SevenNet 0.13.0 was used with SevenNet-l3i5 for all entries. The table holds elastic constant C12, volume per atom, elastic constant C11 and elastic constant C13. It covers 20 crystals of space group I4/mmm that contain carbon.

\begin{tabular}{lrrrr}
\hline
crystal & C12 (GPa) & volume per atom (Å³) & C11 (GPa) & C13 (GPa) \\
\hline
Au2BC2 & 152.36 & 14.1 & 183.6 & 29.41 \\
Cd4CBr4 & 71.34 & 22.8 & 49.0 & 37.98 \\
Cd4CCl4 & 69.90 & 20.4 & 75.0 & 42.15 \\
Ag2BC2 & 133.10 & 12.8 & 145.6 & 62.44 \\
Cd4CF4 & 53.56 & 14.3 & 114.2 & 64.84 \\
LaCo2C2 & 83.85 & 12.5 & 278.7 & 71.95 \\
TiTa2Cr2C5 & 235.25 & 10.1 & 470.2 & 92.61 \\
Zr4TaC5 & 172.99 & 12.8 & 438.2 & 103.90 \\
HfTi2C3 & 150.53 & 11.1 & 462.5 & 107.94 \\
Zr3C2N & 172.84 & 12.9 & 416.1 & 121.44 \\
Ti3C2N & 158.67 & 10.1 & 477.9 & 127.37 \\
TiTa2V2C5 & 262.04 & 10.3 & 532.7 & 128.60 \\
Zr5CN4 & 195.91 & 12.5 & 404.9 & 132.08 \\
Hf3C2N & 181.86 & 12.3 & 457.2 & 132.42 \\
Zr2HfCN2 & 203.79 & 12.4 & 446.1 & 132.97 \\
TaNb2C3 & 274.47 & 11.4 & 513.8 & 133.12 \\
TmAg2B2C & 123.41 & 13.8 & 158.2 & 143.61 \\
TiTa2Mo2C5 & 284.68 & 10.7 & 462.2 & 158.07 \\
Pd2BC2 & 180.90 & 11.0 & 299.1 & 161.91 \\
Pt2BC2 & 219.11 & 10.9 & 242.9 & 169.43 \\
\hline
\end{tabular}

- Here the volume per atom grows steadily: Cd4CF4 14.3 Å³, Cd4CCl4 20.4 Å³, Cd4CBr4 22.8 Å³. The only change is one element, going down its group.
- The elastic constant C11 tends to go against the volume per atom. Crystals whose volume per atom is larger mostly have an elastic constant C11 that is lower.
- Zr4TaC5 and Pt2BC2 break this trend. Zr4TaC5 has the larger volume per atom of the two, 12.8 Å³ against 10.9 Å³. Yet its elastic constant C11 is higher: 438.2 GPa against 242.9 GPa.
- The same kind of exception appears with Zr2HfCN2 and Pd2BC2. Zr2HfCN2 has the larger volume per atom of the two. It has 12.4 Å³, and Pd2BC2 has 11.0 Å³. The elastic constant C11 of Zr2HfCN2 is nonetheless higher. Zr2HfCN2 has 446.1 GPa, and Pd2BC2 has 299.1 GPa.
- HfTi2C3 and Pt2BC2 are close in volume per atom, with 11.1 Å³ and 10.9 Å³. They differ clearly in elastic constant C11. The values are 462.5 GPa and 242.9 GPa.
- Group the crystals by whether they contain cadmium. The 3 that do average 19.2 Å³ in volume per atom. The others average 11.9 Å³.